The ionisation energy, band gap and electron affinity of sheets that contain tin

What follows is a table of 15 sheets that contain tin with their ionisation energy, band gap and electron affinity, each value calculated with HSE06@PBE in GPAW. For the structures, I took the ones previously relaxed with rev-vdW-DF2.

| crystal | form | ionisation energy (eV) | band gap (eV) | electron affinity (eV) |
|---|---|---|---|---|
| HfSnO3 | single layer | 6.187 | 4.761 | 1.43 |
| BaSn2PbF8 | 2 layers | 6.708 | 5.031 | 1.68 |
| SnPb2O3 | single layer | 5.147 | 3.222 | 1.92 |
| Sn2PbO3 | 2 layers | 4.984 | 2.116 | 2.87 |
| SnO | 3 layers | 5.659 | 2.631 | 3.03 |
| Sn2TeSe | 2 layers | 4.404 | 1.045 | 3.36 |
| SnSO4 | single layer | 8.977 | 5.611 | 3.37 |
| MgSnO2 | 2 layers | 5.438 | 2.005 | 3.43 |
| CdSnP2S6 | single layer | 6.067 | 2.623 | 3.44 |
| GeSnTe2 | single layer | 4.650 | 1.060 | 3.59 |
| SnPbBr4 | single layer | 7.029 | 3.060 | 3.97 |
| SnSb2Te4 | turned 180°, Te over Te | 4.870 | 0.784 | 4.09 |
| SnBiSbTe4 | 2 layers | 4.856 | 0.669 | 4.19 |
| Sn2AsBr | 2 layers | 5.278 | 0.710 | 4.57 |
| MoSnO5 | single layer | 9.508 | 4.277 | 5.23 |

Of all the crystals in the table, SnSO4 has the largest band gap, at 5.611 eV, while SnBiSbTe4 has the smallest, at 0.669 eV. The band gap and the ionisation energy broadly go together here, so that a larger band gap usually comes with a higher ionisation energy. SnPb2O3 and CdSnP2S6 go against the trend. With a band gap of 3.222 eV, SnPb2O3 lies above CdSnP2S6 at 2.623 eV, while its ionisation energy is lower, at 5.147 eV against 6.067 eV. Averaged over the 4 crystals that contain tellurium, the band gap is 0.889 eV, compared with 3.277 eV for the rest.